Worked example: Fermi velocity, formation energy, volume per atom and density of crystals that contain hafnium

Let us work through a set of 19 crystals that contain hafnium. Their Fermi velocity, formation energy, volume per atom and density were calculated with GPAW at the LDA level and are listed below.

```
crystal,mean Fermi velocity (×10⁵ m/s),formation energy (eV/atom),volume per atom (Å³),density (g/cm³)
HfTaB2 (P4/mmm),7.83,-0.5596,12.412,12.745
HfMoC (P3m1),2.25,-0.4743,13.517,11.730
HfPt2Sn (Heusler),6.43,-0.7555,17.322,16.473
HfTiC (R3m),3.37,-0.6842,14.005,9.421
HfTiGe2 (P4/mmm),3.53,-0.5791,17.748,8.692
HfNbN2 (P-6m2),3.71,-1.6690,10.857,11.449
ZrHf (CsCl type),4.33,0.0947,20.756,10.789
HfWSiC (R3m),3.91,-0.3783,13.725,12.172
HfNi2Sn (Heusler),4.16,-0.5643,14.410,11.943
HfTaSiC (R3m),4.35,-0.6078,14.160,11.713
HfRh3 (Cu3Au type),4.33,-0.7529,14.480,13.968
CaHfSi2 (Amm2),4.59,-0.5733,18.618,6.126
HfTaSi2 (P4/mmm),4.72,-0.3317,17.155,10.057
HfPt (Cmcm),4.34,-1.1139,17.874,17.353
Hf2InAg (P4mm),3.59,-0.1609,19.565,12.299
HfInCu2 (Heusler),7.40,-0.2407,15.199,11.483
HfTiB2 (P4/mmm),6.17,-0.3218,12.344,8.340
ZrHf (R-3m),5.00,0.0448,21.105,10.611
HfMoC (R3m),3.40,-0.4375,13.591,11.666
```

In this set of crystals, knowing the formation energy tells us little about the Fermi velocity.